Calculated substitution energy, change in volume per atom and density of states near the Fermi level of lead-doped crystals

The values below are substitution energy, change in volume per atom and density of states near the Fermi level of 10 lead-doped crystals, computed with PBEsol as implemented in the unnamed code.

```json
[
  {"crystal": "La4InTe3", "crystal structure": "I4/mmm", "defect": "Pb-doped, cell of 32 atoms", "substitution energy (eV)": -0.58, "change in volume (%)": 0.2, "DOS within 0.4 eV of the Fermi level (states/eV per atom)": 0.52},
  {"crystal": "In2Pt", "crystal structure": "antifluorite", "defect": "Pb-doped, cell of 24 atoms", "substitution energy (eV)": 0.61, "change in volume (%)": 1.0, "DOS within 0.4 eV of the Fermi level (states/eV per atom)": 0.43},
  {"crystal": "Ca3Ga8", "crystal structure": "Immm", "defect": "Pb-doped, cell of 33 atoms", "substitution energy (eV)": 0.71, "change in volume (%)": 2.4, "DOS within 0.4 eV of the Fermi level (states/eV per atom)": 0.32},
  {"crystal": "InNi3Sn2", "crystal structure": "P6/mmm", "defect": "Pb-doped, cell of 36 atoms", "substitution energy (eV)": 0.72, "change in volume (%)": 0.5, "DOS within 0.4 eV of the Fermi level (states/eV per atom)": 0.46},
  {"crystal": "InPd3", "crystal structure": "I4/mmm", "defect": "Pb-doped, cell of 32 atoms", "substitution energy (eV)": 0.72, "change in volume (%)": 0.6, "DOS within 0.4 eV of the Fermi level (states/eV per atom)": 0.54},
  {"crystal": "Ga5Pd", "crystal structure": "I4/mcm", "defect": "Pb-doped, cell of 24 atoms", "substitution energy (eV)": 1.37, "change in volume (%)": 4.3, "DOS within 0.4 eV of the Fermi level (states/eV per atom)": 0.26},
  {"crystal": "Ti2Al2Cu2PtIr", "crystal structure": "P-4m2", "defect": "Pb-doped, cell of 32 atoms", "substitution energy (eV)": 2.14, "change in volume (%)": 2.1, "DOS within 0.4 eV of the Fermi level (states/eV per atom)": 0.50},
  {"crystal": "Al3Rh2Ru", "crystal structure": "P4/mmm", "defect": "Pb-doped, cell of 24 atoms", "substitution energy (eV)": 3.43, "change in volume (%)": 3.3, "DOS within 0.4 eV of the Fermi level (states/eV per atom)": 0.30},
  {"crystal": "Zr5HfN6", "crystal structure": "P-1", "defect": "Pb-doped, cell of 24 atoms", "substitution energy (eV)": 6.94, "change in volume (%)": 3.5, "DOS within 0.4 eV of the Fermi level (states/eV per atom)": 0.30},
  {"crystal": "Zr2HfTiN4", "crystal structure": "P2/m", "defect": "Pb-doped, cell of 32 atoms", "substitution energy (eV)": 7.71, "change in volume (%)": 2.9, "DOS within 0.4 eV of the Fermi level (states/eV per atom)": 0.35}
]
```

The density of states near the Fermi level ranges from 0.26 states/eV per atom for Pb-doped Ga5Pd to 0.54 states/eV per atom for Pb-doped InPd3. Most crystals with a higher density of states near the Fermi level show a smaller change in volume per atom, although the pattern is not strict. The tendency does not hold for Pb-doped InPd3 and Pb-doped La4InTe3. With 0.54 states/eV per atom against 0.52 states/eV per atom, Pb-doped InPd3 leads in density of states near the Fermi level, while its change in volume per atom of 0.6 % is larger than the 0.2 % of Pb-doped La4InTe3. Averaged over the 4 crystals that contain indium, the density of states near the Fermi level is 0.49 states/eV per atom, compared with 0.34 states/eV per atom for the rest.

Defect energies are for neutral defects, with atoms exchanged with the pure elements.